# A table of crystals of four elements with density of states near the Fermi level, volume per atom and density

The density of states near the Fermi level, volume per atom and density below are computed values. We got them with PBEsol in SIESTA, for 18 crystals of four elements. The mean atomic mass isn't a calculated result. It follows straight from the formula. A caveat. Not all of these crystals may be makeable. This kind of calculation does not say. Some are known only on paper.

\begin{tabular}{lrrrr}
\hline
crystal & mean atomic mass (u) & DOS within 0.2 eV of the Fermi level (states/eV per atom) & volume per atom (Å³) & density (g/cm³) \\
\hline
LuAl2GaO6 (P4/mmm) & 39 & 0.35 & 9.8 & 6.7 \\
TiRuCN (R3m) & 44 & 0.71 & 9.9 & 7.3 \\
FeRuSb2O6 (C2/m) & 50 & 0.69 & 12.1 & 6.8 \\
NiPt3Si2Ge2 (Pm) & 106 & 0.29 & 14.9 & 11.8 \\
HfNiSi2Ge2 (F222) & 73 & 0.56 & 15.2 & 8.0 \\
Li4Au2SiSn (R3m) & 71 & 0.25 & 15.4 & 7.7 \\
InNi3AgBi (P3m1) & 101 & 0.47 & 15.4 & 10.9 \\
TiNbSiGe (Pmm2) & 60 & 0.61 & 15.5 & 6.5 \\
TiNbSiGe (Pmmm) & 60 & 0.50 & 15.6 & 6.4 \\
AlGaAsN (Cm) & 46 & 0.15 & 16.5 & 4.7 \\
TaSiSnC (Pmm2) & 85 & 0.54 & 16.6 & 8.5 \\
ZnGeAsN (P3m1) & 57 & 0.52 & 16.8 & 5.6 \\
CoRhBiAs (P3m1) & 111 & 0.69 & 17.2 & 10.7 \\
LaNiPS (P4/nmm) & 65 & 0.68 & 18.2 & 5.9 \\
LaGaPt2Ge (Pmm2) & 134 & 0.55 & 19.2 & 11.6 \\
CuPd3Sn2Bi2 (Pmm2) & 130 & 0.46 & 20.9 & 10.3 \\
InTlSeS (P4/mmm) & 108 & 0.48 & 24.6 & 7.3 \\
Sr2LaTaAs4 (C2/m) & 99 & 0.21 & 25.6 & 6.4 \\
\hline
\end{tabular}

The density of states near the Fermi level runs from 0.15 states/eV per atom for AlGaAsN up to 0.71 states/eV per atom for TiRuCN. The density of states near the Fermi level doesn't tell you much about the volume per atom here. They aren't related in any clear way. Mean density of states near the Fermi level: 0.35 states/eV per atom for the 3 crystals that contain gallium, 0.51 states/eV per atom for the others.